### Table of computed elastic constant C33 and elastic constant C44 for crystals of space group P-4m2

For 14 crystals of space group P-4m2, the table reports the elastic constant C33 and elastic constant C44. All entries come from PBEsol calculations that we run in VASP.

| crystal | C33 (GPa) | C44 (GPa) |
|---|---|---|
| CsYCdN2 | 65 | 2 |
| Co2NF | 332 | 5 |
| HgCdSe2 | 62 | 22 |
| ZnCd2HgS4 | 82 | 28 |
| AlGa3Sb4 | 81 | 38 |
| AlInAs2 | 90 | 42 |
| In2PN | 117 | 44 |
| TiVC2 | 271 | 66 |
| TiSi3C4 | 343 | 75 |
| TaW7 | 593 | 91 |
| InBN2 | 429 | 119 |
| AlBN2 | 516 | 213 |
| GaBN2 | 503 | 215 |
| GeC3 | 626 | 267 |

A higher elastic constant C44 mostly goes with a higher elastic constant C33 in this set. One exception is AlGa3Sb4: its elastic constant C44 is higher than that of Co2NF (38 GPa against 5 GPa), yet its elastic constant C33 is lower (81 GPa against 332 GPa).

We find a further counterexample in GaBN2 and TaW7. With 215 GPa, GaBN2 has the higher elastic constant C44, while TaW7 reaches 91 GPa. The elastic constant C33 of GaBN2, however, is lower, at 503 GPa compared with 593 GPa for TaW7. The elastic constant C44 ranges from 2 GPa for CsYCdN2 to 267 GPa for GeC3.